Calculated electron affinity, minimum direct gap and ionisation energy of films with (100) faces

The following table gives electron affinity, minimum direct gap and ionisation energy for 16 films with (100) faces. The values were obtained from HSE06 calculations performed with VASP 6.6.1. The crystal structures had been relaxed beforehand with PBE.

| crystal | crystal structure | film | electron affinity (eV) | minimum direct gap (eV) | ionisation energy (eV) |
|---|---|---|---|---|---|
| SrZrO3(100) | Pnma | 11.8 Å | 1.67 | 5.15 | 6.82 |
| Si3Se2O4(100) | – | 8 Å, Se at the surface | 1.92 | 4.76 | 6.53 |
| SiSn(100) | Pmma | 10.5 Å, H-capped | 3.39 | 1.57 | 4.84 |
| SiGe(100) | Pnma | 16.3 Å, H-capped | 3.54 | 1.15 | 4.70 |
| YTaO4(100) | I-4m2 | 6.0 Å | 3.57 | 3.23 | 6.62 |
| In3SbP2(100) | Imm2 | 8.7 Å | 3.67 | 1.71 | 5.38 |
| AlGaInAs3(100) | Imm2 | 8.3 Å | 3.71 | 1.76 | 5.42 |
| Al3SbAs2(100) | I-4m2 | 8.3 Å | 3.95 | 1.93 | 5.44 |
| Al5As2P3(100) | – | 8 Å, As at the surface | 4.05 | 2.08 | 6.09 |
| HfTiO4(100) | P-42_1m | 9.5 Å | 4.06 | 4.56 | 8.62 |
| GaIn2Sb3(100) | I-4m2 | 6.9 Å | 4.17 | 0.95 | 4.94 |
| SiO2(100) | Pna2_1 | 10.3 Å | 4.26 | 3.81 | 8.07 |
| TaAs(100) | I4_1md | 3.5 Å | 4.65 | 0.54 | 5.14 |
| TiO2(100) | – | 9 Å, O at the surface | 4.81 | 3.91 | 8.72 |
| Al2AsP(100) | P-4m2 | 6.0 Å | 4.96 | 1.15 | 5.93 |
| SnO2(100) | rutile | 12.1 Å | 6.42 | 2.87 | 9.15 |

Ionisation energy and minimum direct gap broadly go together in this set, with a higher ionisation energy usually matched by a larger minimum direct gap. The tendency does not hold for SnO2(100) and Si3Se2O4(100). Although SnO2(100) has a higher ionisation energy (9.15 eV, against 6.53 eV for Si3Se2O4(100)), its minimum direct gap of 2.87 eV is smaller than the 4.76 eV of Si3Se2O4(100). The minimum direct gap ranges from 0.54 eV for TaAs(100) to 5.15 eV for SrZrO3(100). For the 7 crystals that contain oxygen, the minimum direct gap averages 4.04 eV. The remaining crystals average 1.43 eV.